# Calculated maximum atomic spin moment and volume per atom across crystals that contain boron

This table gives the maximum atomic spin moment and volume per atom of 9 crystals that contain boron. Every value was computed with PBE using VASP 6.6.1.

\begin{tabular}{lrr}
\hline
crystal & max. spin moment of an atom (μB) & volume per atom (Å³) \\
\hline
V3Mn3B4 (Amm2) & 1.8 & 9.24 \\
Mn20Al3B6 (Fm-3m) & 1.2 & 10.27 \\
CrRuWB2 (Pnnm) & 0.4 & 10.40 \\
LuFe2B2 (I4/mmm) & 1.5 & 11.07 \\
Sc2VCo5B2 (P4/mbm) & 0.0 & 11.25 \\
Y2Fe3Co4B3 (P6/mmm) & 1.6 & 11.80 \\
Ta2VRu3B3 (Pmma) & 0.1 & 11.84 \\
YFeNi3B (P6/mmm) & 2.6 & 12.62 \\
Mg2CrIr5B2 (P4/mbm) & 1.7 & 13.08 \\
\hline
\end{tabular}

Comparing volume per atom with maximum atomic spin moment across the entries reveals no clear pattern. The 3 crystals that contain iron have a mean maximum atomic spin moment of 1.9 μB, the others one of 0.9 μB.